The table below lists the volume per atom and density of 18 crystals that contain titanium, as I calculated them with PBEsol in VASP 6.6.1. I did not calculate the mean atomic mass. It follows directly from the formula of each crystal.

```
crystal      structure  volume per atom (Å³)  mean atomic mass (u)  density (g/cm³)
Li2ZrTi           Imma                19.557                  38.2            3.247
TiAl3         P6_3/mmc                15.504                  32.2            3.449
LiTiO2           P-3m1                 9.053                  21.7            3.981
Ti2AlFeO6          R-3                10.287                  27.5            4.432
TiCoRuSi6         I4mm                14.370                  41.8            4.833
HfTi3Si8          Pmm2                14.427                  45.6            5.244
HfTiS4           P-4m2                18.620                  59.1            5.270
ZrTi3N4           R-3m                 9.930                  36.4            6.080
Ti3GeSnC3       P4/mmm                12.500                  46.4            6.160
Ba4ZrTi3O12      Im-3m                13.147                  48.8            6.165
Ti2Mo2CN          Imm2                12.241                  52.3            7.091
TiAlBi2O6         I4mm                12.324                  58.9            7.933
TiNi2Cu            R3m                11.883                  57.2            7.993
TiNbCo6         P4/mmm                11.213                  61.8            9.152
TiNb3Co8         P-4m2                12.050                  66.5            9.165
Hf2Ti2C3N         R-3m                10.905                  62.8            9.569
TiMo7             Cmmm                15.356                  89.9            9.726
Ti2Ta3Nb3C4       P3m1                13.450                  80.4            9.931
```

I see no clear relation between the density and the volume per atom in this table. Mean atomic mass divided by volume per atom gives the density. In the units used here, u and Å³, the quotient times 1.6605 is the density in g/cm³.

For the crystals that contain nitrogen, 3 in all, the volume per atom averages 11.025 Å³, while the others average 13.583 Å³. No crystal here has a volume per atom above that of Li2ZrTi (19.557 Å³) or below that of LiTiO2 (9.053 Å³). With a density of 9.569 g/cm³ for Hf2Ti2C3N and 9.726 g/cm³ for TiMo7, the two are close in density. Their volume per atom, however, is 10.905 Å³ and 15.356 Å³.